Crystals that contain aluminium and their minimum direct gap and formation energy

This covers 18 crystals that contain aluminium. For each one the table gives minimum direct gap and formation energy, calculated with r2SCAN+D3(BJ)-ATM in the unnamed plane-wave code.

<table>
<tr><th>crystal</th><th>structure</th><th>minimum direct gap (eV)</th><th>formation energy (eV/atom)</th></tr>
<tr><td>ZnAlPS</td><td>R3m</td><td>2.6</td><td>−0.8898</td></tr>
<tr><td>Al2AsP</td><td>Pmn2_1</td><td>1.7</td><td>−0.6663</td></tr>
<tr><td>LaScAl2O6</td><td>R32</td><td>4.3</td><td>−3.5331</td></tr>
<tr><td>AlGa2InSb4</td><td>Amm2</td><td>0.5</td><td>−0.2030</td></tr>
<tr><td>BaHfAl2O6</td><td>R32</td><td>3.8</td><td>−3.1806</td></tr>
<tr><td>Al2Ga2InAs5</td><td>Imm2</td><td>1.3</td><td>−0.4837</td></tr>
<tr><td>LaAl2BiO6</td><td>R32</td><td>3.4</td><td>−2.9719</td></tr>
<tr><td>Sr2NbAlO6</td><td>Fm-3m</td><td>3.5</td><td>−3.3395</td></tr>
<tr><td>CaAlAsO</td><td>P6_3mc</td><td>3.0</td><td>−2.0938</td></tr>
<tr><td>NbAlO4</td><td>Pbcn</td><td>3.3</td><td>−3.0966</td></tr>
<tr><td>Al2O3</td><td>C2/m</td><td>5.9</td><td>−3.3171</td></tr>
<tr><td>ScAlN2</td><td>R-3m</td><td>3.0</td><td>−1.7929</td></tr>
<tr><td>Al4GaSbAs4</td><td>R3m</td><td>1.2</td><td>−0.4981</td></tr>
<tr><td>Al3GaSb2AsP</td><td>Pm</td><td>1.2</td><td>−0.3805</td></tr>
<tr><td>Al2InAsP2</td><td>P3m1</td><td>2.3</td><td>−0.5598</td></tr>
<tr><td>AlBPN</td><td>P3m1</td><td>1.7</td><td>−0.8943</td></tr>
<tr><td>AlGaIn4As6</td><td>Cm</td><td>0.6</td><td>−0.4167</td></tr>
<tr><td>Ba2AlSbO6</td><td>P4/mmm</td><td>1.6</td><td>−2.7010</td></tr>
</table>

The formation energy ranges from −3.5331 eV/atom for LaScAl2O6 to −0.2030 eV/atom for AlGa2InSb4. Crystals with a higher formation energy mostly have a smaller minimum direct gap. It's a tendency, not a rule. It doesn't hold for every pair. ZnAlPS has a formation energy of −0.8898 eV/atom and Ba2AlSbO6 one of −2.7010 eV/atom. Still, the minimum direct gap of ZnAlPS (2.6 eV) is larger than that of Ba2AlSbO6 (1.6 eV). The mean formation energy is −3.0292 eV/atom for the 8 crystals that contain oxygen. For all others it is −0.6785 eV/atom.